## Computed formation energy and minimum direct gap in a set of crystals of space group P2_1/c

For 7 crystals of space group P2_1/c, the formation energy and minimum direct gap were calculated with PBEsol, using ABINIT 10.8.3. The results are given in the following table. The mean atomic mass in the table is not a result of the calculations. It follows directly from the chemical formula.

<table>
<tr><th>crystal</th><th>mean atomic mass (u)</th><th>formation energy (eV/atom)</th><th>minimum direct gap (eV)</th></tr>
<tr><td>HfSnO4</td><td>60.2</td><td>-2.6091</td><td>2.54</td></tr>
<tr><td>ZrHfO4</td><td>55.6</td><td>-3.5146</td><td>3.72</td></tr>
<tr><td>TiO2</td><td>26.6</td><td>-3.1292</td><td>2.33</td></tr>
<tr><td>Sr2CaWO6</td><td>49.5</td><td>-2.9015</td><td>3.21</td></tr>
<tr><td>LiBO2</td><td>12.4</td><td>-2.4254</td><td>5.50</td></tr>
<tr><td>HfO2</td><td>70.2</td><td>-3.6305</td><td>4.05</td></tr>
<tr><td>ZrO2</td><td>41.1</td><td>-3.5314</td><td>3.65</td></tr>
</table>

The minimum direct gap ranges from 2.33 eV for TiO2 to 5.50 eV for LiBO2. No clear connection between the formation energy and the minimum direct gap is apparent in these data. Along TiO2 2.33 eV, ZrO2 3.65 eV, HfO2 4.05 eV, where a single element moves down its group, the minimum direct gap increases from each member to the next.